Below are 20 crystals that contain selenium. Their band gap, volume per atom and formation energy come from calculations with r2SCAN, run in VASP. The mean atomic mass is not a calculated result. It follows directly from the formula of each crystal.

| crystal | band gap (eV) | volume per atom (Å³) | mean atomic mass (u) | formation energy (eV/atom) |
|---|---|---|---|---|
| Hg5Se2S3 (Cm) | 0.00 | 27.5 | 125.7 | −0.21 |
| ZnPb2Te2Se (I4mm) | 0.00 | 29.7 | 135.7 | −0.41 |
| Cd5PbSe4S2 (Cm) | 1.11 | 29.1 | 95.8 | −0.69 |
| Ta4AlTe4Se4 (F-43m) | 0.00 | 25.4 | 121.3 | −0.70 |
| GaCuSe2 (R-3m) | 0.39 | 22.7 | 72.8 | −0.30 |
| Pb2TeSe (Pm) | 0.82 | 32.3 | 155.2 | −0.58 |
| Zn2CdSe2S (P1) | 1.69 | 23.5 | 72.2 | −0.83 |
| Zn5Te3Se2 (C2/m) | 0.00 | 21.9 | 86.8 | −0.33 |
| Rb5NaSe3 (P-62m) | 1.52 | 41.0 | 76.4 | −1.11 |
| CdCu2SnTeSe3 (Aem2) | 0.00 | 25.9 | 90.3 | −0.40 |
| CuPSe (Pnma) | 0.00 | 19.3 | 57.8 | −0.19 |
| InAgSe2 (Pmn2_1) | 0.00 | 28.4 | 95.2 | −0.46 |
| Ag4TeSe2S3 (C2/m) | 0.00 | 20.3 | 81.3 | −0.05 |
| Mg5Se4S (Immm) | 2.47 | 19.8 | 46.9 | −1.50 |
| Ca3SeS2 (P-3m1) | 2.58 | 24.2 | 43.9 | −2.41 |
| LiMoSe2 (R-3m) | 0.00 | 17.9 | 65.2 | −0.65 |
| ZrSeS (C2) | 0.43 | 25.2 | 67.4 | −1.69 |
| InAgTeSe (I2_12_12_1) | 0.44 | 31.0 | 107.3 | −0.44 |
| Zn2BeSeS2 (Imm2) | 3.19 | 18.7 | 47.1 | −0.99 |
| Cs4Si3Se3 (Fmm2) | 0.00 | 38.3 | 85.3 | −0.60 |

For the volume per atom, the two ends of the range are Rb5NaSe3 and LiMoSe2. Rb5NaSe3 sits at the top with 41.0 Å³, and LiMoSe2 sits at the bottom with 17.9 Å³. The mean atomic mass and the volume per atom tend to move together. A crystal with a higher mean atomic mass usually has a larger volume per atom as well. Not every pair fits. Compare Ta4AlTe4Se4 (mean atomic mass 121.3 u, volume per atom 25.4 Å³) with Rb5NaSe3 (mean atomic mass 76.4 u, volume per atom 41.0 Å³). The mean atomic mass is higher for Ta4AlTe4Se4, and yet the volume per atom is smaller. A further exception comes from Hg5Se2S3 and Cs4Si3Se3. Here Hg5Se2S3 has a higher mean atomic mass of 125.7 u, while Cs4Si3Se3 has 85.3 u. Even so, the volume per atom of Hg5Se2S3 is smaller: 27.5 Å³ against 38.3 Å³. Zn5Te3Se2 and Cs4Si3Se3 have nearly the same mean atomic mass, 86.8 u and 85.3 u. Their values of volume per atom, however, differ clearly: 21.9 Å³ against 38.3 Å³.